Values of density and effective electron mass are given for 6 crystals of space group F-43m. All were calculated with PBE+D3(BJ) in CP2K 2026.2.

| crystal | density (g/cm³) | electron mass (mₑ) |
|---|---|---|
| Lu4MgHgS8 | 5.94 | 0.18 |
| BaSrMgTeO6 | 5.87 | 0.32 |
| BaCaMgTeO6 | 5.40 | 0.33 |
| CsRbGeF6 | 3.81 | 0.70 |
| HgSO4 | 3.17 | 0.41 |
| ZnSO4 | 2.19 | 0.48 |

The table shows a tendency for the effective electron mass to be smaller in crystals whose density is higher. Against the trend, CsRbGeF6, although its density (3.81 g/cm³) is higher than that of HgSO4 (3.17 g/cm³), has an effective electron mass of 0.70 mₑ, which is larger than the 0.41 mₑ of HgSO4. The 3 crystals that contain magnesium have a mean density of 5.74 g/cm³, the remaining ones a mean of 3.06 g/cm³. The density is highest for Lu4MgHgS8 (5.94 g/cm³) and lowest for ZnSO4 (2.19 g/cm³).

Calculations of this kind do not show whether all of these crystals can be made. Some exist only on paper.